For 7 crystals of space group P6_3mc that contain sulfur we list here the band gaps, which were obtained from calculations with HSE06@PBE, carried out in GPAW. Before these calculations were made, the structures had been relaxed with a different method, r2SCAN+D3(BJ). The mean atomic mass in the table is not a result of the calculations but follows directly from the chemical formula.

| crystal | mean atomic mass (u) | band gap (eV) |
|---|---|---|
| MoSeS | 69.0 | 1.2 |
| SnS2 | 60.9 | 2.1 |
| GaS | 50.9 | 2.3 |
| Ga2SeS | 62.6 | 2.1 |
| HfS2 | 80.9 | 2.0 |
| ZrSeS | 67.4 | 1.6 |
| GaInS2 | 62.2 | 1.9 |

The band gaps range from 1.2 eV for MoSeS up to 2.3 eV for GaS. Comparing the band gap with the mean atomic mass, one finds that a larger band gap goes with a lower mean atomic mass in most of the table. Compare HfS2 and ZrSeS. Although the band gap of HfS2 is larger (2.0 eV against 1.6 eV), its mean atomic mass (80.9 u) is higher than the 67.4 u of ZrSeS. The 3 crystals that contain selenium have a mean band gap of 1.6 eV, whereas the others average 2.1 eV.